## Calculated mean nearest-neighbour distances of crystals of space group Pmm2

The table lists the mean nearest-neighbour distances of 15 crystals of space group Pmm2, calculated with PET-OMAD-S in UPET 0.3.1. Unlike the other columns, the mean atomic mass comes directly from the formula.

\begin{tabular}{lrr}
\hline
crystal & mean atomic mass (u) & mean nearest-neighbour distance (Å) \\
\hline
Hg7Pd & 188.82 & 2.880 \\
In3Ag3BiSb & 124.85 & 2.900 \\
CuHg3S4 & 99.19 & 2.389 \\
TaNbAsP & 94.94 & 2.537 \\
Cs2Sn2Br3Cl3 & 84.93 & 2.986 \\
Cu5AgSn2 & 82.88 & 2.632 \\
WMoSiC & 79.97 & 2.275 \\
ZnBeTeSe & 70.24 & 2.367 \\
AlGa5As6 & 68.76 & 2.453 \\
HfTi2Ta2NbN6 & 67.76 & 2.150 \\
Ti2WMoCN & 66.92 & 2.037 \\
Zr2TiTaSi4 & 65.45 & 2.626 \\
InBAsP & 57.88 & 2.179 \\
Sc6AlInN8 & 32.72 & 2.186 \\
Si7C & 26.08 & 2.133 \\
\hline
\end{tabular}

On the whole, the mean nearest-neighbour distance is larger where the mean atomic mass is higher. Compare WMoSiC with Zr2TiTaSi4: the mean atomic mass is 79.97 u and 65.45 u respectively, so WMoSiC has the higher mean atomic mass, yet its mean nearest-neighbour distance is smaller (2.275 Å against 2.626 Å). The largest mean nearest-neighbour distance belongs to Cs2Sn2Br3Cl3 (2.986 Å) and the smallest to Ti2WMoCN (2.037 Å).